### Films with (110) faces: surface energy and work function

This screening covers 18 films with (110) faces. For each crystal, the surface energy and work function were computed at the PBE level using the unnamed code.

```
crystal          crystal structure    film  surface energy (J/m²)  work function (eV)
IrWO5(110)                    Amm2   5.5 Å                    0.7                 7.3
BAs(110)               zinc blende   5.1 Å                    1.5                 5.5
FeCoPd2(110)                  Pmmm   8.8 Å                    1.6                 4.8
CoAu(110)                   P4/mmm   9.8 Å                    1.3                 4.8
Ti3Pd5(110)                 P4/mmm   7.0 Å                    1.5                 4.4
Co(110)                        fcc   7.5 Å                    2.5                 4.4
WMoN(110)                     Imma   6.0 Å                    2.6                 4.3
ScAuSn(110)           half-Heusler   6.9 Å                    1.2                 4.3
In2Au(110)            antifluorite   9.5 Å                    0.5                 4.1
TiVSi2Ge2(110)                F222   8.4 Å                    1.9                 4.1
HfTiSi4(110)                  F222   6.4 Å                    2.1                 4.0
HfTa2Mo2C5(110)               C2/m  11.9 Å                    2.8                 4.0
Sn(110)                        fcc   6.8 Å                    0.2                 4.0
ScInN2(110)                 P4/mmm   4.6 Å                    0.9                 3.9
PbBi(110)                   P4/mmm  12.5 Å                    0.3                 3.8
HfTiSi2(110)                P2_1/m   6.0 Å                    2.0                 3.4
YCu(110)                 CsCl type   7.3 Å                    1.1                 3.2
Hf3TiC2N2(110)                P4mm   4.5 Å                    1.6                 2.7
```

Of all crystals listed, IrWO5(110) has the largest work function (7.3 eV). Hf3TiC2N2(110) has the smallest work function (2.7 eV). Knowing the surface energy of a crystal in this table does not help predict its work function.